We report here the maximum gap near the Fermi level, defect formation energy, outward shift of the neighbours and maximum shift of a host atom of 10 point defects in crystals that contain germanium, each calculated with PBEsol in GPAW.

| crystal | crystal structure | defect | max. gap near the Fermi level (eV) | defect formation energy (eV) | mean outward shift of neighbours (Å) | max. shift of a host atom (Å) |
|---|---|---|---|---|---|---|
| Si14GeSn | P-42m | Ge-on-Si antisite (site 4 of 5), cell of 32 atoms | 0.2 | 0.02 | 0.04 | 0.038 |
| SiGe2 | F222 | Si-on-Ge antisite (next to 2 Ge and 2 Si), −1% biaxial strain in the (110) plane, cell of 30 atoms | 0.3 | 0.01 | -0.04 | 0.040 |
| SiGe5N8 | R-3m | N vacancy (next to 3 Ge and 1 Si), cell of 27 atoms | 1.0 | 2.57 | -0.01 | 0.162 |
| GeBiSbTe4 | – | Ge-on-Te antisite (next to 3 Bi and 3 Sb), sheet, cell of 28 atoms | 0.4 | 1.49 | -0.19 | 0.290 |
| GeO2 | P3_121 | O vacancy, cell of 26 atoms | 3.0 | 0.66 | -0.28 | 0.357 |
| Si3Ge | R3m | Si vacancy (next to 3 Ge and 1 Si), cell of 27 atoms | 0.3 | 2.86 | -0.31 | 0.370 |
| SiGeO4 | P-42_1m | O vacancy (next to 2 Ge and 1 Si), cell of 23 atoms | 2.8 | 4.77 | -0.18 | 0.608 |
| Si7Ge | Cm | Si vacancy (site 5 of 7), cell of 31 atoms | 0.5 | 2.86 | 0.40 | 0.682 |
| Si5Ge3 | P3m1 | Si vacancy (site 4 of 5), cell of 31 atoms | 0.4 | 2.51 | 0.39 | 0.691 |
| Si3GeO8 | C2 | O vacancy (site 1 of 4), cell of 23 atoms | 4.4 | 4.95 | -0.29 | 0.951 |

With few exceptions, the defect formation energy is higher where the maximum shift of a host atom is larger. For the Si vacancy in Si5Ge3 and the Si vacancy in Si3Ge, the trend does not hold: the maximum shift of a host atom is 0.691 Å for the Si vacancy in Si5Ge3 and 0.370 Å for the Si vacancy in Si3Ge, whereas the defect formation energy is 2.51 eV and 2.86 eV, respectively, so the defect formation energy of the Si vacancy in Si5Ge3 is lower. Among the crystals listed, the largest maximum shift of a host atom is found for the O vacancy in Si3GeO8, at 0.951 Å, while the Ge-on-Si antisite in Si14GeSn has the smallest, at 0.038 Å. Separating the 3 crystals that contain oxygen from the rest gives mean maximum shifts of a host atom of 0.639 Å and 0.325 Å, respectively.